The table lists formation energy and minimum direct gap for 11 crystals that contain magnesium, all calculated at the PBEsol level with VASP.

```
crystal            formation energy (eV/atom)  minimum direct gap (eV)
Mg4Se3O (R3m)                          -1.384                    1.274
NaLaMg4Bi4 (P2/m)                      -0.475                    0.482
Mg3Zn2S5 (C2/m)                        -1.100                    1.310
Mg5Zn2O7 (Immm)                        -2.417                    2.719
K2MgZnH6 (Fm-3m)                       -0.187                    0.818
MgZnBi4O12 (Pm)                        -1.072                    0.151
Mg2AlTlCl8 (Cmmm)                      -1.503                    3.725
MgZn2SnO4 (Cm)                         -1.603                    1.290
MgZn2HgO4 (Ima2)                       -1.423                    0.167
MgZr2PbO6 (R3m)                        -2.716                    2.704
NaMgAs (P4/nmm)                        -0.624                    1.010
```

- The formation energy mostly runs against the minimum direct gap here, with some exceptions.
- Not every pair fits. K2MgZnH6 has 0.818 eV for the minimum direct gap and MgZnBi4O12 has 0.151 eV, but the formation energy of K2MgZnH6 (-0.187 eV/atom) is higher than that of MgZnBi4O12 (-1.072 eV/atom).
- Of all entries, K2MgZnH6 has the highest formation energy (-0.187 eV/atom) and MgZr2PbO6 the lowest (-2.716 eV/atom).